We calculated the volume per atom and formation energy for 16 crystals of space group P-6m2, using r2SCAN in GPAW, and collected the results in the table that follows. The mean atomic mass isn't a result of the calculations. It follows directly from the formula.

| crystal | volume per atom (Å³) | formation energy (eV/atom) | mean atomic mass (u) |
|---|---|---|---|
| Y2MgC2 | 18.34 | 0.0621 | 45 |
| ZnIn2GeO6 | 11.94 | -1.6281 | 46 |
| Y2GaInS6 | 23.73 | -1.5100 | 55 |
| In2CdSnO6 | 13.73 | -1.4898 | 56 |
| Zn2PBr | 21.92 | -0.2112 | 60 |
| Zn4As2Se | 23.71 | -0.2893 | 70 |
| TaAlCo6 | 11.73 | -0.0602 | 70 |
| Ru3Si2 | 14.65 | -0.1154 | 72 |
| W2Mo3N5 | 10.15 | -0.3281 | 73 |
| W4Mo3N7 | 10.17 | -0.2883 | 80 |
| Cu2AgSn | 17.81 | 0.2103 | 88 |
| BaLiSb | 32.33 | -1.0852 | 89 |
| Ru3Ge2 | 15.47 | 0.0742 | 90 |
| Cs2SnPCl | 42.00 | -0.8763 | 90 |
| Mg2AlGaAu4 | 18.12 | -0.4957 | 117 |
| Ag3Au3Sn2 | 19.06 | -0.0108 | 144 |

Knowing the mean atomic mass of a crystal here doesn't tell you much about its volume per atom, since the two aren't related in any obvious way. If you run down the column, Cs2SnPCl has the largest volume per atom at 42.00 Å³, and W2Mo3N5 has the smallest at 10.15 Å³.